### Crystals of space group P6_3/mmc: calculated volume per atom and maximum zone-centre phonon frequency without LO shift

The table below lists the calculated volume per atom and maximum zone-centre phonon frequency without LO shift of 11 crystals of space group P6_3/mmc. All values were obtained with HISS in the unnamed plane-wave code.

```
crystal,volume per atom (Å³),"max. phonon at Γ, no LO shift (cm⁻¹)"
LiNbO2,9.359,758.0
MoN,9.670,658.0
MoC,10.080,747.8
MoP,13.941,478.6
MoAs,15.589,340.0
LaCuO2,18.023,724.4
Ti2In,18.071,289.3
CaCuP,18.498,298.3
CaCuAs,20.043,253.4
CaCuSb,23.653,228.3
BaO,24.525,261.0
```

The values of the maximum zone-centre phonon frequency without LO shift span from 228.3 cm⁻¹, found for CaCuSb, to 758.0 cm⁻¹, found for LiNbO2. In general, the maximum zone-centre phonon frequency without LO shift is lower where the volume per atom is larger, although the trend is not strict. Compare LaCuO2 with MoP. The volume per atom is larger for LaCuO2 (18.023 Å³ against 13.941 Å³), but the maximum zone-centre phonon frequency without LO shift of LaCuO2 is higher (724.4 cm⁻¹ against 478.6 cm⁻¹). Of the entries, 3 crystals contain calcium, and their mean maximum zone-centre phonon frequency without LO shift is 260.0 cm⁻¹, whereas the remaining crystals average 532.1 cm⁻¹.